## Crystals that contain fluorine: effective electron mass and band gap

Using PBE in Elk 10.4.9, the effective electron mass and band gap were calculated for 11 crystals that contain fluorine, and these values make up the table below. Before these calculations, the structures of the crystals had been relaxed with a different method, PBEsol. It should be said that the mean atomic mass does not come from the calculations but simply from the formula of each crystal.

```
crystal         structure  mean atomic mass (u)  electron mass (mₑ)  band gap (eV)
CsPbF3   cubic perovskite                 79.42               0.421           2.71
SrIF             P6_3/mmc                 77.84               0.443           3.73
BaCdF4               R-3m                 54.29               0.542           3.99
RbF             rock salt                 52.23               0.472           5.78
CsCaF3   cubic perovskite                 46.00               0.449           7.28
SrF2             fluorite                 41.87               0.514           7.09
NaBrF              I4/mmm                 40.63               0.686           0.91
Ca3PF3              Pm-3m                 29.74               0.643           2.25
LiGaF4              P-43m                 25.44               0.723           5.71
NaF             rock salt                 20.99               0.564           6.32
Na2MgF4            I4/mmm                 20.90               0.570           5.94
```

The effective electron mass ranges from 0.421 mₑ for CsPbF3, which has the smallest effective electron mass, up to 0.723 mₑ for LiGaF4, which has the largest effective electron mass. Crystals with a higher mean atomic mass tend to have a smaller effective electron mass, although this is a general tendency and not a strict rule. NaBrF does not follow this trend, however: its mean atomic mass is higher than that of NaF (40.63 u against 20.99 u), yet its effective electron mass, 0.686 mₑ, is larger than the 0.564 mₑ of NaF. This is not the only exception, as the values for BaCdF4 and CsCaF3 show too: at 54.29 u, the mean atomic mass of BaCdF4 is higher than the 46.00 u of CsCaF3, but the effective electron mass of BaCdF4, 0.542 mₑ, is larger than the 0.449 mₑ of CsCaF3.